# Calculated substitution energy and maximum gap near the Fermi level of point defects in crystals that contain magnesium

For 9 point defects in crystals that contain magnesium, I calculated the substitution energy and maximum gap near the Fermi level with r2SCAN, using the unnamed code. The values are collected below.

```
crystal    crystal structure                      defect  substitution energy (eV)  max. gap near the Fermi level (eV)
Mg3Zn5O8                  Cm  Al-doped, cell of 32 atoms                      -2.4                                 2.1
Ba2MgP2                 Ibam   O-doped, cell of 30 atoms                      -1.1                                 1.0
MgGeN2                Pna2_1   P-doped, cell of 32 atoms                       2.1                                 2.7
MgZn5O6                   Cm  Cu-doped, cell of 36 atoms                       2.6                                 0.5
MgHfIn2O6              P-3m1  Bi-doped, cell of 40 atoms                       3.2                                 1.0
MgSiN2                Pna2_1  Sn-doped, cell of 32 atoms                       4.2                                 4.0
MgMoO4                  C2/m  In-doped, cell of 24 atoms                       4.5                                 3.6
MgZnO2                  R-3m  Cl-doped, cell of 28 atoms                       5.5                                 3.1
MgAl2O4                 Cmcm  Se-doped, cell of 70 atoms                       8.3                                 4.2
```

Crystals with a higher substitution energy tend to have a larger maximum gap near the Fermi level as well, although the trend is not strict. An exception is Cu-doped MgZn5O6: its substitution energy (2.6 eV) is higher than that of Al-doped Mg3Zn5O8 (-2.4 eV), yet its maximum gap near the Fermi level (0.5 eV) is smaller than that of Al-doped Mg3Zn5O8 (2.1 eV). The maximum gap near the Fermi level ranges from 0.5 eV for Cu-doped MgZn5O6 to 4.2 eV for Se-doped MgAl2O4. For the defects, which are neutral, the energies are referenced to the pure elements as the source and sink of atoms.